## Calculated density of states near the Fermi level and work function of films with (10-10) faces

For 14 films with (10-10) faces, the table gives the density of states near the Fermi level and work function as calculated with PBEsol in CP2K 2026.2. The structures used here are those relaxed with r2SCAN.

| crystal | crystal structure | film | DOS within 0.2 eV of the Fermi level (states/eV per atom) | work function (eV) |
|---|---|---|---|---|
| Cu3Ge(10-10) | P6_3/mmc | 13.6 Å | 0.341 | 4.81 |
| Co2PdSi6(10-10) | P-3m1 | 13.1 Å | 0.358 | 4.91 |
| Ta2NbP3(10-10) | P-62m | 9.9 Å | 0.416 | 4.46 |
| ZrAl2(10-10) | P6_3/mmc | 9.1 Å | 0.608 | 3.89 |
| PdTe(10-10) | NiAs type | 10.8 Å | 0.480 | 4.73 |
| BaMg2(10-10) | P6_3/mmc | 5.7 Å | 0.856 | 2.25 |
| NbMo2(10-10) | P-3m1 | 15.5 Å | 0.714 | 4.08 |
| ScOs2(10-10) | P6_3/mmc | 13.4 Å | 1.114 | 3.59 |
| Ta2AlC(10-10) | P6_3/mmc | 13.3 Å | 0.467 | 4.32 |
| Nb2Al3Cu(10-10) | P6_3/mmc | 8.8 Å | 0.633 | 4.36 |
| InAuO2(10-10) | R-3m | 5.7 Å | 0.667 | 5.77 |
| Hf2AlN(10-10) | P6_3/mmc | 13.7 Å | 0.540 | 3.91 |
| CaMg2(10-10) | P6_3/mmc | 16.2 Å | 0.680 | 3.11 |
| Ti3In3Ir2(10-10) | P-62m | 19.0 Å | 0.555 | 4.26 |

The work function tends to fall as the density of states near the Fermi level rises. InAuO2(10-10) and Ta2AlC(10-10) run against this tendency. InAuO2(10-10) has the higher density of states near the Fermi level, 0.667 states/eV per atom against 0.467 states/eV per atom, but its work function, 5.77 eV, is larger than the 4.32 eV of Ta2AlC(10-10). Another counterexample: the density of states near the Fermi level is higher for Nb2Al3Cu(10-10) (0.633 states/eV per atom) than for Hf2AlN(10-10) (0.540 states/eV per atom), whereas the work function is larger for Nb2Al3Cu(10-10) (4.36 eV) than for Hf2AlN(10-10) (3.91 eV). InAuO2(10-10) and CaMg2(10-10) have nearly the same density of states near the Fermi level (0.667 states/eV per atom and 0.680 states/eV per atom) but clearly different values of work function (5.77 eV and 3.11 eV).